Density of states near the Fermi level and distance to the site's neighbours of point defects in crystals that contain tin

The table lists density of states near the Fermi level and distance to the site's neighbours for 13 point defects in crystals that contain tin, calculated with PBEsol in CP2K 2026.2.

```
crystal     crystal structure                                                                defect  DOS within 0.4 eV of the Fermi level (states/eV per atom)  mean distance to neighbours (Å)
Ge5Sn                   I-4m2                                            In-doped, cell of 30 atoms                                                      0.147                             2.61
SiGe3Sn4                 P3m1                      6.25% In, +3% biaxial strain in the (0001) plane                                                      0.169                             2.69
SiGe2Sn                  P3m1                                            Sb-doped, cell of 32 atoms                                                      0.244                             2.71
Cu3Sn2Bi                P-3m1                                                                25% As                                                      0.387                             2.71
Ge3Sn                     R3m  Sb-doped, +0.5% biaxial strain in the (0001) plane, cell of 28 atoms                                                      0.155                             2.72
SiGeSn                   Pmm2                                                              12.5% In                                                      0.124                             2.73
GeSnSe4                     –                                                       16.7% Sb, sheet                                                      0.238                             2.73
SiGe4Sn2Pb                 Pm                                                              12.5% Bi                                                      0.231                             2.79
ZnNiSn2                 P-3m1                      11.1% Ag, −2% biaxial strain in the (0001) plane                                                      0.385                             2.79
Sn3P2N2                P2_1/m                                             S-doped, cell of 28 atoms                                                      0.129                             2.81
PtSn4                    Ccce                                                                25% Pd                                                      0.391                             2.84
CuPd2Sn                P4/mmm                                                              12.5% Pb                                                      0.408                             2.85
Cd2SnSe3                P-3m1                                            Ga-doped, cell of 24 atoms                                                      0.155                             2.88
```

In this table, the distance to the site's neighbours and the density of states near the Fermi level are not related in any clear way. The distance to the site's neighbours hardly differs between Cu3Sn2Bi with 25% As and Sb-doped Ge3Sn, at 2.71 Å and 2.72 Å, while the density of states near the Fermi level is 0.387 states/eV per atom for Cu3Sn2Bi with 25% As and 0.155 states/eV per atom for Sb-doped Ge3Sn. The density of states near the Fermi level ranges from 0.124 states/eV per atom for SiGeSn with 12.5% In up to 0.408 states/eV per atom for CuPd2Sn with 12.5% Pb.